We calculated the surface energy, ionisation energy, minimum direct gap and electron affinity of 9 films with (010) faces that contain nitrogen with PBEsol, using VASP 6.6.1, and the results are given below.

\begin{tabular}{lrrrrrr}
\hline
crystal & crystal structure & film & surface energy (J/m²) & ionisation energy (eV) & minimum direct gap (eV) & electron affinity (eV) \\
\hline
Sc4AlInN6(010) & C2/m & 14.1 Å & 2.73 & 3.463 & 0.507 & 2.956 \\
Sc2GaInN4(010) & P2\_1/m & 6.3 Å & 2.03 & 4.233 & 0.767 & 3.466 \\
SrSiN2(010) & P2\_1/c & 10.9 Å & 1.62 & 3.670 & 2.184 & 1.571 \\
GaInN2(010) & Pmc2\_1 & 11.7 Å & 1.55 & 5.156 & 0.525 & 4.631 \\
Sc3AlInN5(010) & Cm & 6.7 Å & 1.14 & 4.120 & 1.560 & 2.560 \\
AlGaPN(010) & Cm & 3.5 Å & 0.64 & 5.807 & 2.835 & 3.158 \\
CaMgC2N4(010) & C2/m & 3.4 Å & 0.46 & 5.726 & 3.864 & 1.863 \\
CaCd2C3N6(010) & C2/m & 10.7 Å & 0.46 & 5.369 & 2.814 & 2.783 \\
Al2In3As4N(010) & R3m & 4.0 Å & 0.45 & 5.403 & 1.627 & 3.776 \\
\hline
\end{tabular}

Of all entries, the minimum direct gap was largest for CaMgC2N4(010) (3.864 eV) and smallest for Sc4AlInN6(010) (0.507 eV). On the whole, the ionisation energy rose with the minimum direct gap, though not in every case. A counterexample was SrSiN2(010) compared with GaInN2(010). Its minimum direct gap of 2.184 eV exceeded the 0.525 eV of GaInN2(010), but its ionisation energy of 3.670 eV was lower than the 5.156 eV of GaInN2(010).